I ran r2SCAN calculations in VASP 6.6.1 for 9 crystals of space group Cmmm that contain oxygen, and the table gives the resulting volume per atom, net spin moment per atom and band gap.

| crystal | volume per atom (Å³) | net moment per atom (μB) | band gap (eV) |
|---|---|---|---|
| TaFeO4 | 11.2 | 0.8 | 0.8 |
| Ni2PbO3 | 13.5 | 0.2 | 0.0 |
| VSnO4 | 11.0 | 0.2 | 0.6 |
| Ca4TiRuO8 | 12.6 | 0.1 | 0.0 |
| TiRuPb4O8 | 14.2 | 0.1 | 0.0 |
| Sr4TiRuO8 | 13.8 | 0.1 | 0.0 |
| Hf3VO8 | 11.8 | 0.1 | 0.5 |
| La3Sc2TiO9 | 13.1 | 0.1 | 0.0 |
| FeSbO4 | 11.1 | 0.0 | 1.5 |

There is a general tendency for the band gap to be smaller in crystals whose volume per atom is larger, with some departures. One departure from the trend: TaFeO4 has a larger volume per atom than VSnO4 (11.2 Å³ versus 11.0 Å³), while its band gap is larger (0.8 eV versus 0.6 eV). As a caveat, the calculations do not demonstrate that all of these crystals can be produced. Some of them have so far been described only on paper.